We calculated the shear modulus and formation energy of 12 crystals that contain copper with r2SCAN, using the unnamed plane-wave code. The results are listed below. These results say nothing about whether each crystal can actually be made, and some are known only from calculations.

| crystal | structure | shear modulus (GPa) | formation energy (eV/atom) |
|---|---|---|---|
| ZnCu2SnSe2S2 | Fmm2 | 29 | −0.524 |
| Ti3Co4Cu | R-3m | 46 | −0.239 |
| V7Cu | I4/mmm | 47 | 0.040 |
| Sc2InCuO4 | P-6m2 | 59 | −2.656 |
| Cu2HgSiTeSeS2 | Cm | 24 | −0.353 |
| InCuSe2 | I-42d | 23 | −0.558 |
| Ga2CuPS2 | I-4m2 | 44 | −0.645 |
| Al3NiCu | P3m1 | 93 | −0.460 |
| Cu2SiSnP4 | I-4 | 24 | −0.114 |
| Cu4W | I4/m | 36 | 0.401 |
| Al3CuP2Te2 | P-4m2 | 36 | −0.549 |
| CuCl | zinc blende | 9 | −0.555 |

In this table the shear modulus and the formation energy show no clear relation. Al3NiCu has the highest shear modulus in the table, 93 GPa, and CuCl has the lowest shear modulus, 9 GPa.